# Computed density of states near the Fermi level and Fermi velocity of crystals of space group P6/mmm

The table below lists the density of states near the Fermi level and Fermi velocity of 9 crystals of space group P6/mmm, calculated with PBE in FLEUR MaX-R8.1. All calculations used structures previously relaxed at the PBEsol level. The mean atomic mass was not a result of the calculations. It followed from the chemical formula.

| crystal | DOS within 0.2 eV of the Fermi level (states/eV per atom) | mean Fermi velocity (×10⁵ m/s) | mean atomic mass (u) |
|---|---|---|---|
| MoB2 | 0.49 | 6.6 | 39.2 |
| ScP2 | 0.48 | 8.2 | 35.6 |
| LuB2 | 0.28 | 6.9 | 65.5 |
| TaAl2 | 0.65 | 4.1 | 78.3 |
| CrB2 | 0.86 | 2.7 | 24.5 |
| WB2 | 0.45 | 7.6 | 68.5 |
| Hg | 0.19 | 11.4 | 200.6 |
| NbB2 | 0.33 | 8.3 | 38.2 |
| LaCu2 | 0.61 | 5.3 | 88.7 |

The highest Fermi velocity in the table belonged to Hg, at 11.4 ×10⁵ m/s, and the lowest to CrB2, at 2.7 ×10⁵ m/s. As a rule, where the density of states near the Fermi level was higher, the Fermi velocity was lower. The trend did not hold for ScP2 compared with LuB2. Although ScP2 had the higher density of states near the Fermi level (0.48 states/eV per atom versus 0.28 states/eV per atom), its Fermi velocity (8.2 ×10⁵ m/s) was higher than that of LuB2 (6.9 ×10⁵ m/s). Down the series CrB2 2.7 ×10⁵ m/s, MoB2 6.6 ×10⁵ m/s, WB2 7.6 ×10⁵ m/s, only one element changed, and the Fermi velocity went up with each step.